Volume per atom and longitudinal speed of sound of crystals that contain tantalum

Using MACE 0.3.16 at the MACE-MPA-0 level, we have calculated the volume per atom and longitudinal speed of sound of 9 crystals that contain tantalum, and the table below sets them side by side.

| crystal | volume per atom (Å³) | longitudinal speed of sound (km/s) |
|---|---|---|
| TaSiC2 (R3m) | 12.4 | 5.5 |
| TaNbSi (P3m1) | 17.2 | 4.4 |
| TaCo3 (Cu3Au type) | 12.2 | 5.7 |
| Na2TaAsO6 (R-3) | 11.1 | 6.1 |
| TaCu2 (P6/mmm) | 13.9 | 4.8 |
| Ta2NbMoC4 (C2/m) | 11.1 | 7.4 |
| ZrTaAlC (P-6m2) | 15.7 | 5.7 |
| TaIr2Mo5 (P-4m2) | 15.6 | 5.1 |
| Ti2TaN3 (P-6m2) | 10.2 | 7.5 |

The table suggests that the longitudinal speed of sound generally runs against the volume per atom: crystals whose volume per atom is larger mostly have a longitudinal speed of sound that is lower. The tendency does not hold for ZrTaAlC and TaCu2. With a larger volume per atom (15.7 Å³ against 13.9 Å³), ZrTaAlC still has a higher longitudinal speed of sound (5.7 km/s against 4.8 km/s). The longitudinal speed of sound is highest for Ti2TaN3, where it reaches 7.5 km/s, and lowest for TaNbSi, where it comes to 4.4 km/s.